### Point defects in crystals that contain antimony: gap between filled and empty levels and maximum shift of a host atom

Below are gap between filled and empty levels and maximum shift of a host atom for 6 point defects in crystals that contain antimony. They come from calculations with rev-vdW-DF2, carried out in Quantum ESPRESSO.

```
crystal      crystal structure                                                defect  gap between filled and empty levels (eV)  max. shift of a host atom (Å)
GeBi2Sb2Te7              P-3m1                   Bi-on-Sb antisite, cell of 36 atoms                                     0.269                          0.068
GeBi3SbTe7                P3m1     Sb-on-Bi antisite (site 3 of 3), cell of 36 atoms                                     0.338                          0.068
YGe2SbTe5                 P3m1  Te vacancy (next to 3 Ge and 3 Sb), cell of 35 atoms                                     0.184                          0.315
GeBiSb3Te7                P3m1                     Bi interstitial, cell of 37 atoms                                     0.000                          0.474
Ge2Sb2Te5                P-3m1           Te vacancy (next to 6 Ge), cell of 35 atoms                                     0.000                          0.167
ScGe2SbTe5                P3m1                      H interstitial, cell of 37 atoms                                     0.000                          0.114
```

There is a tendency for the maximum shift of a host atom to go down as the gap between filled and empty levels goes up, with some exceptions. For the Te vacancy in YGe2SbTe5 and the H interstitial in ScGe2SbTe5 the order is different: the Te vacancy in YGe2SbTe5 has the larger gap between filled and empty levels (0.184 eV versus 0.000 eV), while its maximum shift of a host atom (0.315 Å) is larger than that of the H interstitial in ScGe2SbTe5 (0.114 Å).